For 6 crystals of space group C222 that contain oxygen, the lattice parameter b, formation energy and lattice parameter c were calculated with r2SCAN+D3(BJ)-ATM, using the unnamed plane-wave code, and are listed in the table.

| crystal | b (Å) | formation energy (eV/atom) | c (Å) |
|---|---|---|---|
| Sn2CO6 | 9.01 | -1.1637 | 6.031 |
| Si2CO6 | 8.09 | -2.2513 | 5.232 |
| HfSn3O8 | 10.36 | -2.3004 | 5.628 |
| Zr3HfO8 | 10.63 | -3.7321 | 5.663 |
| Ge2CO6 | 8.47 | -1.3611 | 5.480 |
| HfTi3O8 | 9.84 | -3.4382 | 5.410 |

On the whole, the formation energy and the lattice parameter b move in opposite directions: a higher formation energy mostly goes with a smaller lattice parameter b. Compare Sn2CO6 with Si2CO6: the formation energy is -1.1637 eV/atom for Sn2CO6 and -2.2513 eV/atom for Si2CO6, so Sn2CO6 has the higher formation energy. Its lattice parameter b, however, is larger, 9.01 Å against 8.09 Å. Of the crystals listed, 3 contain carbon. Their mean formation energy is -1.5920 eV/atom, compared with -3.1569 eV/atom for the others. The highest formation energy in the table belongs to Sn2CO6, at -1.1637 eV/atom, and the lowest to Zr3HfO8, at -3.7321 eV/atom.